For 15 crystals of space group Cm that contain oxygen, the table gives the density and mean nearest-neighbour distance as calculated with PET-OMat-S in UPET. Unlike the other columns, the mean atomic mass is fixed by the chemical formula.

```
crystal	density (g/cm³)	mean nearest-neighbour distance (Å)	mean atomic mass (u)
BaSrBi2O6	7.335	2.275	73.9
ZnSn2PbO6	5.907	2.058	60.6
BaSrTi2O6	5.348	2.051	41.7
Mg2ZnCdO4	4.497	2.024	36.3
Mg3CdO4	3.883	2.022	31.2
HfSnO4	6.816	2.004	60.2
ZrTi2GeO8	4.364	1.941	32.3
Ti4SN4O	2.891	1.923	29.6
AlGa3O6	5.208	1.878	33.2
MgVSbO6	4.444	1.870	32.6
ZnCdSi2O6	5.508	1.843	33.0
ScAl2GaO6	4.002	1.831	26.5
MgVAsO6	3.439	1.757	27.4
MgZnSi2O6	3.767	1.714	24.2
MgVPO6	2.923	1.669	22.5
```

The density ranges from 2.891 g/cm³ for Ti4SN4O to 7.335 g/cm³ for BaSrBi2O6. In most cases, a crystal whose density is higher also has a higher mean atomic mass.

An exception: MgZnSi2O6, with a higher density than Ti4SN4O (3.767 g/cm³ against 2.891 g/cm³), has a mean atomic mass of 24.2 u, which is lower than the 29.6 u of Ti4SN4O. The lower density of Ti4SN4O comes from the room its atoms occupy (17.0 Å³ per atom, against 10.7 Å³ for MgZnSi2O6). Its mean atomic mass is higher, but density is mean atomic mass divided by volume per atom, and here the volume ratio is the greater. The density increases at every step along MgVPO6 2.923 g/cm³, MgVAsO6 3.439 g/cm³, MgVSbO6 4.444 g/cm³, where only one element changes down a group.